For 11 films with (010) faces, the surface energy, electron affinity and minimum direct gap were calculated with PBEsol in VASP. The results are given in the following table.

| crystal | crystal structure | film | surface energy (J/m²) | electron affinity (eV) | minimum direct gap (eV) |
|---|---|---|---|---|---|
| Al6As5P(010) | Cm | 6.0 Å | 0.88 | 5.161 | 0.3 |
| Sn3PbO8(010) | Cmmm | 10.3 Å | 1.01 | 6.903 | 0.4 |
| MgCd3O4(010) | Amm2 | 12.9 Å | 0.78 | 5.011 | 0.6 |
| AlInP2(010) | Cm | 6.0 Å | 0.79 | 4.418 | 1.2 |
| ZnInAgTe3(010) | Cm | 4.5 Å | 0.25 | 3.702 | 1.4 |
| Li2ZnGeO4(010) | C2/m | 4.4 Å | 1.41 | 3.821 | 1.7 |
| AlGa4As4P(010) | Cm | 4.0 Å | 0.61 | 3.755 | 1.8 |
| Mg3ZnCd2Te6(010) | Cm | 6.8 Å | 0.35 | 3.529 | 1.9 |
| La2MgTiO6(010) | P2_1/c | 5.6 Å | 1.12 | 1.927 | 3.4 |
| ZrHfO4(010) | Pmmn | 3.6 Å | 0.99 | 2.526 | 3.7 |
| ZnCl2(010) | Pna2_1 | 7.8 Å | 0.27 | 3.798 | 3.7 |

At 6.903 eV, the electron affinity of Sn3PbO8(010) is the largest in this set. That of La2MgTiO6(010), at 1.927 eV, is the smallest. The data indicate that electron affinity and minimum direct gap tend to move in opposite directions. A larger electron affinity is mostly accompanied by a smaller minimum direct gap. This does not hold for ZnCl2(010) and Mg3ZnCd2Te6(010). The electron affinity is 3.798 eV for ZnCl2(010) and 3.529 eV for Mg3ZnCd2Te6(010), whereas the minimum direct gap is 3.7 eV for ZnCl2(010) and 1.9 eV for Mg3ZnCd2Te6(010), so that the minimum direct gap of ZnCl2(010) is larger.